Calculated degree of spin polarisation near the Fermi level, density of states near the Fermi level and maximum atomic spin moment for crystals that contain manganese

We calculated the degree of spin polarisation near the Fermi level, density of states near the Fermi level and maximum atomic spin moment of 12 crystals that contain manganese with revTPSS. The runs were done in VASP 6.6.1. The table below collects the results. Structural relaxation preceded these calculations and used r2SCAN. We list the mean atomic mass for reference. It derives from the formula, not from the calculations.

| crystal | mean atomic mass (u) | degree of spin polarisation (%) | DOS within 0.2 eV of the Fermi level (states/eV per atom) | max. spin moment of an atom (μB) |
|---|---|---|---|---|
| MnFe3Co2 (P-3m1) | 56.7 | 8.6 | 0.7 | 2.67 |
| MnCo (CsCl type) | 56.9 | 83.1 | 0.8 | 2.90 |
| MnFeCo2Ni4 (Pmm2) | 57.9 | 38.9 | 0.8 | 3.28 |
| La2MnAlSe6 (Fm-3m) | 83.4 | 88.5 | 0.2 | 3.59 |
| MnHO2 (Cmcm) | 22.0 | 100.0 | 0.3 | 3.79 |
| MnFe2CoPt2 (P4/mmm) | 102.6 | 39.6 | 0.5 | 3.82 |
| MnPtGe (P4_2/mmc) | 107.5 | 6.0 | 0.4 | 3.97 |
| MnCoPd6 (P4/mmm) | 94.0 | 24.6 | 0.9 | 3.97 |
| MnPtAs (P4_2/mmc) | 108.3 | 5.8 | 0.4 | 4.09 |
| MnPtSn (P4_2/mmc) | 122.9 | 14.1 | 0.4 | 4.10 |
| MnPtSb (P4_2/mmc) | 123.9 | 10.7 | 0.4 | 4.13 |
| MnPtBi (P4_2/mmc) | 153.0 | 11.8 | 0.5 | 4.20 |

The maximum atomic spin moment spans from 2.67 μB for MnFe3Co2 to 4.20 μB for MnPtBi. In most cases, the crystals with a higher mean atomic mass also have a larger maximum atomic spin moment. Compare MnCo with MnHO2. The mean atomic mass is higher for MnCo (56.9 u against 22.0 u). The maximum atomic spin moment is smaller for MnCo (2.90 μB against 3.79 μB). We separate the 6 crystals that contain platinum from the rest. Their mean maximum atomic spin moment is 4.05 μB, against 3.37 μB for the others. Moving one element down its group gives MnPtAs 4.09 μB, MnPtSb 4.13 μB, MnPtBi 4.20 μB. The maximum atomic spin moment increases steadily.